The following table gives distance to the site's neighbours and change in volume per atom for 16 copper-doped crystals that contain silicon. The values were obtained with PBE, as implemented in VASP 6.6.1.

```
crystal     crystal structure                                                              defect  mean distance to neighbours (Å)  change in volume (%)
CoNiSi4                P4/mmm                                          Cu-doped, cell of 24 atoms                           2.3979                  1.24
FeNiSi4                  R-3m                                          Cu-doped, cell of 24 atoms                           2.4053                  1.27
CoNi2RuSi8               P2/m                                          Cu-doped, cell of 24 atoms                           2.4263                  1.37
Mg4SiGeO8                Ima2                                          Cu-doped, cell of 28 atoms                           2.1229                  0.65
CdSiAs2                 I-42d                                          Cu-doped, cell of 32 atoms                           2.4648                 -1.94
ZnSiN2                    R3m  Cu-doped, −1% biaxial strain in the (0001) plane, cell of 28 atoms                           1.9942                  0.12
Zn2SiSnO6                  R3                                          Cu-doped, cell of 40 atoms                           2.1553                 -0.12
SrZnPdSi2               I-4m2                                          Cu-doped, cell of 25 atoms                           2.4549                 -0.59
Co3NiSi8                Pm-3m                                          Cu-doped, cell of 48 atoms                           2.3956                  0.48
ZrPtSi                   Pnma                                          Cu-doped, cell of 24 atoms                           2.4913                 -0.53
CoNi2Si6                P-3m1                                          Cu-doped, cell of 36 atoms                           2.3935                  1.48
NaAlSi                   Cmme   Cu-doped, −1% biaxial strain in the (110) plane, cell of 24 atoms                           2.4697                 -0.24
NiMoSi           half-Heusler                                          Cu-doped, cell of 24 atoms                           2.4616                  0.51
NiSi                     Pnma                                          Cu-doped, cell of 32 atoms                           2.5220                  0.71
Ni3PtSi8               P4/mmm                                          Cu-doped, cell of 24 atoms                           2.4285                  1.67
Mg2SiSnN4                 I-4                                          Cu-doped, cell of 32 atoms                           2.1119                 -0.57
```

Cu-doped NiSi shows the largest distance to the site's neighbours in the table, 2.5220 Å, while Cu-doped ZnSiN2 shows the smallest, 1.9942 Å. The distance to the site's neighbours does not follow the change in volume per atom in any clear way here. Of the crystals in the table, 3 contain zinc. Their mean distance to the site's neighbours is 2.2015 Å, while the others average 2.3916 Å.